**Table of minimum direct gap and mean nearest-neighbour distance for crystals that contain cadmium**

The minimum direct gap and mean nearest-neighbour distance in this table belong to 12 crystals that contain cadmium and result from calculations with PBEsol+D3(BJ) in VASP.

```
crystal                    minimum direct gap (eV)  mean nearest-neighbour distance (Å)
MgCdHgTe3 (P3m1)                              0.38                                 2.77
CdSe (wurtzite)                               0.59                                 2.61
CdTe (zinc blende)                            0.76                                 2.78
CdTe (wurtzite)                               0.79                                 2.78
ZnCd3Te4 (P-43m)                              0.88                                 2.67
CdS (zinc blende)                             1.06                                 2.50
Cd3PbTe4 (P-43m)                              1.30                                 2.83
KCdHCO3 (P-6m2)                               1.40                                 1.65
KCdCClO3 (P-6m2)                              1.56                                 1.87
CdP2 (Pna2_1)                                 1.75                                 2.27
KCdCO3F (P-6m2)                               1.99                                 1.75
CsCdF3 (cubic perovskite)                     4.47                                 2.40
```

The minimum direct gap is largest for CsCdF3, at 4.47 eV, and smallest for MgCdHgTe3, at 0.38 eV. The mean nearest-neighbour distance and the minimum direct gap mostly move in opposite directions: where the mean nearest-neighbour distance is larger, the minimum direct gap is usually smaller.

Cd3PbTe4 and CdSe go against the tendency. The mean nearest-neighbour distance of Cd3PbTe4 is larger (2.83 Å, compared with 2.61 Å), and still its minimum direct gap is larger: 1.30 eV compared with 0.59 eV. If you average the minimum direct gap over the 5 crystals that contain tellurium, you get 0.82 eV. For the remaining crystals you get 1.83 eV.